# Table of maximum gap near the Fermi level, distance to the site's neighbours and substitution energy: arsenic-doped crystals

Unnamed-code calculations with r2SCAN+rVV10 gave the maximum gap near the Fermi level, distance to the site's neighbours and substitution energy of the 14 arsenic-doped crystals set out in the table.

```
crystal     crystal structure                      defect  max. gap near the Fermi level (eV)  mean distance to neighbours (Å)  substitution energy (eV)
LaAlO3                   R-3c  As-doped, cell of 40 atoms                                 2.7                             2.06                      8.15
ZnO                  wurtzite  As-doped, cell of 48 atoms                                 1.2                             2.07                      3.54
AlAgO2               P6_3/mmc  As-doped, cell of 32 atoms                                 0.3                             2.07                      7.60
MgAl2O4                  Cmcm  As-doped, cell of 70 atoms                                 4.4                             2.09                      7.53
BiFeO3                    R3c  As-doped, cell of 40 atoms                                 0.6                             2.16                      2.73
PbTiO3                   P4mm  As-doped, cell of 30 atoms                                 0.7                             2.39                      6.52
LiNbO2               P6_3/mmc  As-doped, cell of 32 atoms                                 1.3                             2.41                      7.48
Si9Sn                     R3m  As-doped, cell of 40 atoms                                 0.4                             2.42                     −0.24
Pt2Bi2O7                Fd-3m  As-doped, cell of 44 atoms                                 0.9                             2.47                      0.73
ZnCd3SeS3                Pmm2  As-doped, cell of 32 atoms                                 1.3                             2.53                      2.67
W4SeS7                   P3m1  As-doped, cell of 48 atoms                                 0.9                             2.54                      1.68
Ge4SnTe4Se                R3m  As-doped, cell of 30 atoms                                 0.4                             2.58                      0.42
ScInTe3                Cmc2_1  As-doped, cell of 30 atoms                                 0.5                             2.62                      1.44
ThSeO                  P4/nmm  As-doped, cell of 24 atoms                                 0.6                             3.25                      2.67
```

The substitution energy is highest for As-doped LaAlO3 (8.15 eV) and lowest for As-doped Si9Sn (−0.24 eV). There is a general tendency in the table for a higher substitution energy to go with a smaller distance to the site's neighbours, although it does not hold for every pair. As-doped ThSeO goes against this: its substitution energy is higher than that of As-doped Si9Sn (2.67 eV against −0.24 eV), yet its distance to the site's neighbours is larger (3.25 Å against 2.42 Å). Mean substitution energy: 7.76 eV for the 3 crystals that contain aluminium, 2.69 eV for all the others. The defects are neutral, and their energies are for atoms exchanged with the pure elements.